Below you'll find the Fermi velocity and density of 16 crystals that contain carbon. Everything was calculated in Quantum ESPRESSO 7.5 at the LDA level.

| crystal | structure | mean Fermi velocity (×10⁵ m/s) | density (g/cm³) |
|---|---|---|---|
| TaWC2 | P4/mmm | 8.5 | 15.5 |
| HfTaC2 | P4/mmm | 7.9 | 14.1 |
| WBC | P-6m2 | 5.2 | 13.0 |
| Hf2BC | R-3m | 6.0 | 12.4 |
| Hf2PC | R-3m | 7.0 | 11.5 |
| TaNbC2 | P4/mmm | 8.7 | 11.5 |
| TiTaC2 | R-3m | 6.8 | 10.2 |
| HfTiAsC | P4/mmm | 5.5 | 8.9 |
| WSiC2 | P3m1 | 4.6 | 8.6 |
| TiMoCN | P4/mmm | 6.3 | 7.4 |
| MoC | zinc blende | 3.9 | 7.3 |
| Zr2CN | P4/mmm | 8.0 | 7.2 |
| ZrC | rock salt | 5.6 | 6.9 |
| CrBC | P-6m2 | 3.6 | 5.9 |
| NbSiC2 | P3m1 | 3.1 | 5.0 |
| Sc2C | CdI2 type | 2.1 | 3.3 |

Of all the crystals listed, TaNbC2 comes out with the highest Fermi velocity, 8.7 ×10⁵ m/s, while Sc2C has the lowest, 2.1 ×10⁵ m/s. There's a general trend here: the higher the Fermi velocity, the higher the density, more or less. It doesn't hold for Zr2CN compared with WBC. Its Fermi velocity is higher (8.0 ×10⁵ m/s against 5.2 ×10⁵ m/s), yet its density, at 7.2 g/cm³, is lower than that of WBC, at 13.0 g/cm³. If you split off the 4 crystals that contain tantalum, their average Fermi velocity is 8.0 ×10⁵ m/s, compared with 5.1 ×10⁵ m/s for the others.